## Electron affinity and ionisation energy of films that contain titanium

The table below gives electron affinity and ionisation energy for 10 films that contain titanium. All values were obtained from LDA+U calculations carried out in SIESTA 5.4.2. Relaxation of the crystal structures had been carried out earlier, with PBEsol.

| crystal | crystal structure | film | electron affinity (eV) | ionisation energy (eV) |
|---|---|---|---|---|
| Ti2O3(100) | Pnma | 3.9 Å | 4.1 | 4.57 |
| HfTiO4(001) | P2_1 | 15.2 Å | 1.5 | 4.39 |
| TiO2(10-11) | P3_121 | 3.9 Å | 4.5 | 7.55 |
| MgTi2O5(001) | Cmcm | 15.0 Å | 3.6 | 6.20 |
| MgTiO3(11-20) | R-3 | 5.1 Å | 3.5 | 6.94 |
| TiGeO4(010) | Cmmm | 16.1 Å | 6.5 | 7.76 |
| TiSiO4(010) | Cmmm | 9.5 Å | 6.8 | 7.62 |
| ZrTiO4(100) | Pmma | 9.7 Å | 4.0 | 6.58 |
| Sr2HfTiO6(100) | I4/m | 8.4 Å | 2.9 | 6.18 |
| Sr2ZrTiO6(100) | I4/m | 11.2 Å | 2.9 | 6.18 |

The highest ionisation energy in the table belongs to TiGeO4(010) (7.76 eV), and the lowest to HfTiO4(001) (4.39 eV). In general, the ionisation energy is higher where the electron affinity is larger, with some exceptions. Compared with MgTiO3(11-20), Ti2O3(100) has a larger electron affinity (4.1 eV versus 3.5 eV) but an ionisation energy that is lower (4.57 eV versus 6.94 eV), contrary to the general tendency.